Each row of the table corresponds to one of 7 sheets that contain selenium and gives its electron affinity, ionisation energy and band gap. The values were calculated with r2SCAN+rVV10 using VASP. The calculations start from crystal structures that had previously been relaxed with rVV10.

| crystal | form | electron affinity (eV) | ionisation energy (eV) | band gap (eV) |
|---|---|---|---|---|
| GeSnSb4Se8 | 2 layers | 4.944 | 5.34 | 0.393 |
| PbAs2Te2Se2 | 2 layers | 4.527 | 5.12 | 0.590 |
| HfIn2Se3 | single layer | 3.692 | 4.38 | 0.692 |
| GaAsP2Se6 | 2 layers | 4.380 | 5.25 | 0.866 |
| PtGeSe2S2 | 2 layers | 4.940 | 6.00 | 1.062 |
| WSe2 | 4 layers | 3.929 | 5.11 | 1.179 |
| GeSe | 3 layers | 3.690 | 4.93 | 1.238 |

As a rule, though not without exceptions, the crystals whose ionisation energy is higher are also those whose electron affinity is larger. Set against PbAs2Te2Se2, GaAsP2Se6 breaks the pattern: with 5.25 eV its ionisation energy is higher than the 5.12 eV of PbAs2Te2Se2, but with 4.380 eV its electron affinity is smaller than the 4.527 eV of PbAs2Te2Se2. Taken together, the 3 crystals in the table that contain germanium reach a mean ionisation energy of 5.42 eV, while the others average 4.96 eV.